**Calculated mean nearest-neighbour distance, effective hole mass and birefringence for crystals of space group R-3m**

The numbers in this table are calculated, not measured: mean nearest-neighbour distance, effective hole mass and birefringence for 12 crystals of space group R-3m, from LDA runs in VASP 6.6.1.

```
crystal,mean nearest-neighbour distance (Å),hole mass (mₑ),"birefringence, extraordinary less ordinary index"
SrCaTe2,3.16,0.298,0.0061
NaICl2,2.68,1.308,0.6616
Na2CdSe2O6,1.88,4.356,-0.2209
KLaO2,2.52,1.501,-0.2097
RbLaO2,2.55,1.129,-0.1634
SrCaS2,2.85,0.460,0.0050
RbYTe2,3.17,0.300,-0.4528
Cs2ICl,3.48,1.458,0.0000
Sr3P2O8,1.75,1.824,0.0114
AlCuO2,1.85,2.225,-0.3553
NaLaO2,2.45,1.184,-0.2583
SrCaO2,2.43,0.792,0.0023
```

Sorting by effective hole mass leaves the birefringence column without any clear trend. The birefringence runs from -0.4528 for RbYTe2 up to 0.6616 for NaICl2. For SrCaTe2 and RbYTe2 the effective hole mass is close, 0.298 mₑ against 0.300 mₑ. The birefringence is not: 0.0061 against -0.4528.